This table gives the density of states near the Fermi level and net spin moment per atom of 14 crystals that contain aluminium. Every value was computed with PBEsol using FLEUR. Structures used here were relaxed beforehand with PBE.

| crystal | structure | DOS within 0.2 eV of the Fermi level (states/eV per atom) | net moment per atom (μB) |
|---|---|---|---|
| AlCoNi2 | R3m | 1.231 | 0.50 |
| AlCo2Ni | P-6m2 | 1.220 | 0.85 |
| AlCo2Ni | I4/mmm | 1.211 | 0.73 |
| AlNiCuRu | F-43m | 1.184 | 0.24 |
| AlFe3C | Pm-3m | 0.965 | 0.60 |
| TiAlCoNi | P4mm | 0.847 | 0.18 |
| AlCo | Pmm2 | 0.797 | 0.40 |
| AlCo | P2/m | 0.690 | 0.17 |
| TiAlCo2 | P4/mmm | 0.602 | 0.19 |
| Mn4AlGaB4 | C2/m | 0.584 | 0.16 |
| Al3Co | R-3m | 0.507 | 0.13 |
| Mn2Al4NiHg | Pmmm | 0.491 | 0.53 |
| Al2CoCu | P4/mmm | 0.411 | 0.10 |
| La2AlNiO6 | R-3 | 0.294 | 0.10 |

Crystals with a larger net spin moment per atom mostly have a higher density of states near the Fermi level as well, though not without exceptions. For Mn2Al4NiHg (net spin moment per atom 0.53 μB, density of states near the Fermi level 0.491 states/eV per atom) and TiAlCoNi (net spin moment per atom 0.18 μB, density of states near the Fermi level 0.847 states/eV per atom), the tendency fails: the larger net spin moment per atom belongs to Mn2Al4NiHg, yet its density of states near the Fermi level is lower.